Listed below are the volume per atom and minimum direct gap of 12 crystals of three elements, as calculated with r2SCAN in GPAW 26.7.0. The mean atomic mass is taken from the formula of each crystal rather than from the calculations.

```json
[
  {"crystal": "LuTaO4", "structure": "P-4m2", "mean atomic mass (u)": 70, "volume per atom (Å³)": 11.2, "minimum direct gap (eV)": 3.161},
  {"crystal": "Mg2ZnN2", "structure": "P-3m1", "mean atomic mass (u)": 28, "volume per atom (Å³)": 11.3, "minimum direct gap (eV)": 1.358},
  {"crystal": "Sc4InN5", "structure": "Immm", "mean atomic mass (u)": 36, "volume per atom (Å³)": 11.6, "minimum direct gap (eV)": 1.234},
  {"crystal": "YVO4", "structure": "I4_1/amd", "mean atomic mass (u)": 34, "volume per atom (Å³)": 13.3, "minimum direct gap (eV)": 3.334},
  {"crystal": "RbAlO2", "structure": "Fd-3m", "mean atomic mass (u)": 36, "volume per atom (Å³)": 16.3, "minimum direct gap (eV)": 4.228},
  {"crystal": "Mg4Cl5F3", "structure": "P-43m", "mean atomic mass (u)": 28, "volume per atom (Å³)": 17.0, "minimum direct gap (eV)": 4.303},
  {"crystal": "HgSnS2", "structure": "P3m1", "mean atomic mass (u)": 96, "volume per atom (Å³)": 27.8, "minimum direct gap (eV)": 0.946},
  {"crystal": "NaCuI2", "structure": "R-3m", "mean atomic mass (u)": 85, "volume per atom (Å³)": 28.2, "minimum direct gap (eV)": 1.974},
  {"crystal": "HgZnTe2", "structure": "P3m1", "mean atomic mass (u)": 130, "volume per atom (Å³)": 31.8, "minimum direct gap (eV)": 0.479},
  {"crystal": "Ga2HgTe4", "structure": "I-4", "mean atomic mass (u)": 121, "volume per atom (Å³)": 32.6, "minimum direct gap (eV)": 1.168},
  {"crystal": "Cs2TeBr6", "structure": "Fm-3m", "mean atomic mass (u)": 97, "volume per atom (Å³)": 37.6, "minimum direct gap (eV)": 2.480},
  {"crystal": "Cs3MgBr5", "structure": "I4/mcm", "mean atomic mass (u)": 91, "volume per atom (Å³)": 40.5, "minimum direct gap (eV)": 4.591}
]
```

Of all crystals here, LuTaO4 comes out with the smallest volume per atom, 11.2 Å³. At the other end is Cs3MgBr5, with 40.5 Å³. On the whole, a larger volume per atom tends to come with a higher mean atomic mass.

This does not hold for Mg4Cl5F3 and LuTaO4. The volume per atom of Mg4Cl5F3 is larger (17.0 Å³ against 11.2 Å³), but its mean atomic mass of 28 u is lower than the 70 u of LuTaO4. Compare Cs3MgBr5 with HgZnTe2 as well: with 40.5 Å³ against 31.8 Å³, Cs3MgBr5 has the larger volume per atom, but with 91 u against 130 u, its mean atomic mass is lower. The volume per atom is almost equal for LuTaO4 (11.2 Å³) and Mg2ZnN2 (11.3 Å³). Their mean atomic mass differs clearly, with 70 u against 28 u.